**Crystals that contain iridium compared by transverse speed of sound, shear modulus, Poisson's ratio and formation energy**

The following table brings together 10 crystals that contain iridium, with transverse speed of sound, shear modulus, Poisson's ratio and formation energy for each, as calculated with MACE-MPA-0 in the program MACE.

| crystal | structure | transverse speed of sound (km/s) | shear modulus (GPa) | Poisson's ratio | formation energy (eV/atom) |
|---|---|---|---|---|---|
| Ni2Ir3RuSi3 | P3m1 | 1.81 | 36.81 | 0.4088 | -0.185 |
| TiAlIr2 | P4/mmm | 2.68 | 94.80 | 0.3380 | -0.908 |
| Sr2LaIrO6 | R-3 | 2.22 | 32.43 | 0.3712 | -2.443 |
| Al4Ni2RhIr | Pmm2 | 3.06 | 78.51 | 0.3223 | -0.830 |
| CoNiIrSi6 | I4mm | 2.77 | 48.65 | 0.3733 | -0.462 |
| YCo3Ir2 | P6/mmm | 2.47 | 71.12 | 0.3075 | -0.198 |
| CoNi5PdIrSi8 | Pm | 3.17 | 71.84 | 0.3090 | -0.534 |
| Ti3IrSi4 | Pm | 3.07 | 61.50 | 0.3113 | -0.633 |
| IrRuSi2 | P2_1 | 3.21 | 114.16 | 0.3209 | -0.635 |
| Ga4CoIr3 | Im-3m | 1.89 | 49.16 | 0.3977 | -0.346 |

Of all the crystals listed, Ni2Ir3RuSi3 has the highest Poisson's ratio, namely 0.4088, and YCo3Ir2 the lowest, namely 0.3075. There is a general trend linking the two properties. Crystals whose Poisson's ratio is higher mostly have a transverse speed of sound that is lower. Al4Ni2RhIr and YCo3Ir2 go against the tendency: Al4Ni2RhIr has the higher Poisson's ratio of the two (0.3223 against 0.3075), while its transverse speed of sound is higher (3.06 km/s against 2.47 km/s). With a Poisson's ratio of 0.3075 for YCo3Ir2 and 0.3113 for Ti3IrSi4, the two crystals are nearly matched, but their transverse speed of sound is not, at 2.47 km/s and 3.07 km/s.